## Crystals that contain bromine: calculated band gap, mean nearest-neighbour distance and density

The following table summarises band gap, mean nearest-neighbour distance and density for 8 crystals that contain bromine. The values were computed in CP2K at the optB88-vdW level.

```
crystal             band gap (eV)  mean nearest-neighbour distance (Å)  density (g/cm³)
TlBr (rock salt)              2.2                                 3.36             6.20
Au2BrCl (P3m1)                0.0                                 2.44             8.23
KLiSn4Br10 (I422)             2.3                                 2.95             4.39
BaBrF (P4/nmm)                5.2                                 2.94             5.02
CoSBr (Pmmn)                  0.0                                 2.31             4.71
Rb4IBr3 (Pm-3m)               4.0                                 3.51             3.40
ZrBr (R-3m)                   0.0                                 2.79             5.60
HfTiBr2N2 (P2_1/m)            1.2                                 2.24             5.77
```

A general tendency is seen: as the mean nearest-neighbour distance becomes larger, the band gap mostly becomes larger too. An exception is seen for TlBr and BaBrF: TlBr has the larger mean nearest-neighbour distance of the two (3.36 Å against 2.94 Å), yet its band gap is smaller (2.2 eV against 5.2 eV).